Using the unnamed code, I obtained the effective electron mass and lattice parameter a of 11 crystals of space group I-4 that contain selenium at the HSE06 level. These calculated values are listed in the table.

| crystal | electron mass (mₑ) | a (Å) |
|---|---|---|
| CuAgHgSnSe4 | 0.045 | 5.99 |
| ZnCu2GeSe4 | 0.116 | 5.64 |
| GaAg2BSe4 | 0.140 | 5.88 |
| InCu2BSe4 | 0.142 | 5.55 |
| LiGa2AgSe4 | 0.181 | 5.96 |
| ZrZnCu2Se4 | 0.560 | 5.72 |
| HfZnCu2Se4 | 0.522 | 5.72 |
| GaCu2BSe4 | 0.153 | 5.48 |
| CaMgGaAgSe4 | 0.196 | 6.23 |
| AlCu2BSe4 | 0.239 | 5.46 |
| TlCu2BSe4 | 0.113 | 5.57 |

The calculated lattice parameter a is smallest for AlCu2BSe4, with 5.46 Å, and largest for CaMgGaAgSe4, with 6.23 Å. Knowing the lattice parameter a of a crystal here gives no clear indication of its effective electron mass.